# Crystals of space group P6_3mc: calculated mean nearest-neighbour distance and minimum optical phonon frequency

Below are 7 crystals of space group P6_3mc. Their mean nearest-neighbour distance and minimum optical phonon frequency come from PET-MAD-S 1.6+D3(BJ) calculations carried out in UPET 0.3.1.

| crystal | mean nearest-neighbour distance (Å) | min. optical phonon at Γ (cm⁻¹) |
|---|---|---|
| BiTeF | 2.69 | 12.3 |
| BiTeBr | 3.05 | 19.7 |
| Al2SeS | 2.38 | 22.7 |
| CaAlBiO | 2.16 | 46.4 |
| CaAlSbO | 2.14 | 64.1 |
| CaAlAsO | 2.07 | 84.3 |
| CaAlPO | 2.05 | 102.3 |

The largest mean nearest-neighbour distance belongs to BiTeBr, at 3.05 Å. The smallest belongs to CaAlPO, at 2.05 Å. The mean nearest-neighbour distance and the minimum optical phonon frequency tend to move in opposite directions: a larger mean nearest-neighbour distance usually means a lower minimum optical phonon frequency. BiTeBr and BiTeF go against this tendency: BiTeBr has the larger mean nearest-neighbour distance (3.05 Å against 2.69 Å), yet its minimum optical phonon frequency, 19.7 cm⁻¹, is higher than that of BiTeF, 12.3 cm⁻¹.

Calculations of this kind do not show whether all of these crystals can be made. Some of them exist only on paper.